Here we have calculated the mean nearest-neighbour distance and c-axis Drude plasma energy for 13 crystals that contain zirconium, using r2SCAN as the method and the unnamed code as the program, and collected the results in a table. It is worth remembering that such calculations say nothing about whether each of these crystals can be produced, and a few of them exist only on paper.

```
crystal     structure  mean nearest-neighbour distance (Å)  c-axis Drude plasma energy (eV)
Zr2HfC3        I4/mmm                               2.3321                             3.16
Zr2Hf2C        P4/mmm                               2.4712                             3.66
ZrTe        NiAs type                               2.9312                             2.79
Zr2TaC2N        P-3m1                               2.2801                             4.59
ZrS            P4/nmm                               2.6197                             2.70
ZrTiCN            R3m                               2.2123                             6.19
ZrTi          WC type                               3.0351                             3.53
Zr2Ti2SiGe       P4mm                               2.6317                             3.12
Zr2HfCN2       I4/mmm                               2.2893                             5.69
ZrHfC2          P-6m2                               2.3286                             4.97
ZrF2           I4/mmm                               2.3233                             5.04
Zr2TiC3         P-3m1                               2.2821                             3.53
ZrNb2CN2       I4/mmm                               2.2024                             3.92
```

In most cases, the crystal with the higher c-axis Drude plasma energy of a pair is also the one whose mean nearest-neighbour distance is smaller, so one property tends to fall as the other rises. We should not expect the rule to hold for every pair. For Zr2HfCN2 and ZrNb2CN2, the c-axis Drude plasma energy values are 5.69 eV and 3.92 eV, so Zr2HfCN2 has the higher one, but the mean nearest-neighbour distance values are 2.2893 Å and 2.2024 Å, and the mean nearest-neighbour distance of Zr2HfCN2 is larger. The tendency also fails for ZrTi compared with ZrS. Here ZrTi is the crystal with the higher c-axis Drude plasma energy (3.53 eV versus 2.70 eV), and still its mean nearest-neighbour distance is larger, since it comes to 3.0351 Å, whereas ZrS has 2.6197 Å.